Computed volume per atom, minimum direct gap and formation energy, crystals that contain tin

Entries: 9 crystals that contain tin. Columns: volume per atom, minimum direct gap and formation energy, as calculated with vdW-DF-cx in SIESTA.

| crystal | structure | volume per atom (Å³) | minimum direct gap (eV) | formation energy (eV/atom) |
|---|---|---|---|---|
| Ba3ZrSn2O9 | P4/mmm | 14.56 | 1.353 | −2.9128 |
| HfSnC2 | P-4m2 | 16.24 | 0.798 | 0.3198 |
| OsSnSe | Pmn2_1 | 20.10 | 0.806 | 0.0083 |
| SnBiSbTe4 | R3m | 33.26 | 0.251 | −0.2317 |
| SiSnC2 | P-4m2 | 13.23 | 2.026 | 0.3760 |
| SnO | Pbcm | 17.78 | 1.859 | −1.3641 |
| MgSnS2 | P4mm | 23.92 | 1.006 | −0.8275 |
| GeSnO2 | Cm | 16.05 | 1.780 | −1.2901 |
| Si2GeSn | P-4m2 | 24.77 | 0.210 | 0.1211 |

In most cases a larger minimum direct gap comes with a smaller volume per atom. Not every pair follows this. For SnO the minimum direct gap is 1.859 eV, for Ba3ZrSn2O9 it is 1.353 eV, yet the volume per atom of SnO, at 17.78 Å³, is larger than the 14.56 Å³ of Ba3ZrSn2O9. Likewise, MgSnS2 has a larger minimum direct gap than HfSnC2 (1.006 eV against 0.798 eV) while its volume per atom (23.92 Å³) is larger than that of HfSnC2 (16.24 Å³). The volume per atom spans 13.23 Å³ (SiSnC2) to 33.26 Å³ (SnBiSbTe4). Mean volume per atom: 16.13 Å³ for the 3 crystals that contain oxygen, 21.92 Å³ for the rest.